# Density and volume per atom, computed for crystals of space group Cmmm

This table contains 9 crystals of space group Cmmm with their density and volume per atom, calculated with PBE+rVV10L in VASP 6.6.1. The mean atomic mass is not a calculated result. It follows from the chemical formula.

| crystal | mean atomic mass (u) | density (g/cm³) | volume per atom (Å³) |
|---|---|---|---|
| ScHf | 111.7 | 8.11 | 22.87 |
| ZrHf | 134.9 | 10.03 | 22.34 |
| HfTa | 179.7 | 15.07 | 19.80 |
| HfTi | 113.2 | 9.57 | 19.64 |
| NbAg | 100.4 | 9.53 | 17.48 |
| CuSbF4 | 43.5 | 4.77 | 15.16 |
| TiSi | 38.0 | 4.35 | 14.51 |
| V3Mn | 51.9 | 6.88 | 12.53 |
| Sc4AlInN6 | 33.8 | 4.97 | 11.29 |

In most cases, the higher the mean atomic mass, the higher the density. The tendency does not hold for ScHf compared with NbAg. Although ScHf has the higher mean atomic mass (111.7 u, against 100.4 u for NbAg), its density of 8.11 g/cm³ is lower than the 9.53 g/cm³ of NbAg.

Although ScHf has heavier atoms, its volume per atom of 22.87 Å³, compared with 17.48 Å³ for NbAg, makes it the less dense of the two. Among the crystals listed, density is highest for HfTa and lowest for TiSi, with 15.07 g/cm³ and 4.35 g/cm³ respectively. Mean density: 10.70 g/cm³ for the 4 crystals that contain hafnium, 6.10 g/cm³ for the rest.